Table of calculated entropy at 298 K, lattice parameter c and lattice parameter b: crystals of space group Pnma

Listed below are 13 crystals of space group Pnma together with their entropy at 298 K, lattice parameter c and lattice parameter b. Each value comes from a calculation with r2SCAN in VASP.

```
crystal  entropy at 298 K (J/(K·mol of atoms))  c (Å)   b (Å)
MoP                                      23.16  6.243  3.2528
CaH2                                     11.70  6.772  3.5586
CaF2                                     23.26  6.996  3.5643
ZrNiSi                                   25.74  7.250  3.8007
TaPtSi                                   32.97  7.399  3.8041
NbPtSi                                   30.22  7.385  3.8188
HfPtSi                                   31.55  7.517  3.8820
ZrPdSi                                   27.83  7.615  3.8998
ZrPtSi                                   29.26  7.566  3.9141
BaH2                                     19.13  7.852  4.1464
Mg2Ge                                    31.79  8.034  4.2062
TlAgS                                    51.44  7.194  4.3952
TlAgTe                                   58.84  7.925  4.9099
```

Of the crystals in the table, TlAgTe has the highest entropy at 298 K, at 58.84 J/(K·mol of atoms), and CaH2 has the lowest, at 11.70 J/(K·mol of atoms). The entropy at 298 K and the lattice parameter b mostly move in the same direction. A crystal with a higher entropy at 298 K usually also has a larger lattice parameter b. Comparing TaPtSi with BaH2 shows an exception. The entropy at 298 K of TaPtSi is higher (32.97 J/(K·mol of atoms) against 19.13 J/(K·mol of atoms)), while its lattice parameter b is smaller (3.8041 Å against 4.1464 Å).